Crystals of four elements: calculated formation energy and band gap

Here I report calculated formation energy and band gap for 16 crystals of four elements. All values come from PBE calculations carried out in VASP. Band gaps calculated with PBE are usually smaller than measured ones.

```
crystal      structure  formation energy (eV/atom)  band gap (eV)
KLa2TaO6          P4mm                       -2.97            2.1
K4Ag2AsP          Amm2                       -0.38            1.2
Sc4AlInN6         Pmmm                       -1.33            0.8
Mn9AgIr2N3       P-3m1                       -0.14            0.0
Na2MgSi2O6         R-3                       -2.33            3.2
Mg2Zn2H5F3          Cm                       -1.08            2.4
Sc2AlGaSb4      P4/mmm                       -0.37            0.0
CsRb3Br2Cl2     I4/mmm                       -1.90            4.4
Sn3PbTe2Se2     I4/mmm                       -0.35            0.0
ZnAlCuBi2         Pmmm                        0.29            0.0
Cd4TeSe2S         P2/m                       -0.41            0.0
MgZn2Cd2S5        C2/m                       -0.65            0.2
K2LuAgCl6        Fm-3m                       -1.81            3.4
NiRuSiGe        P2_1/m                       -0.40            0.0
MgZn4Se4S          R3m                       -0.82            1.4
Ga2InBN4          P3m1                       -0.11            0.7
```

Across the table, the band gap and the formation energy broadly move in opposite directions. An exception: Ga2InBN4 has a larger band gap than Cd4TeSe2S (0.7 eV against 0.0 eV), yet its formation energy of -0.11 eV/atom is higher than the -0.41 eV/atom of Cd4TeSe2S. Averaged over the 3 crystals that contain potassium, the formation energy is -1.72 eV/atom. The remaining crystals average -0.74 eV/atom.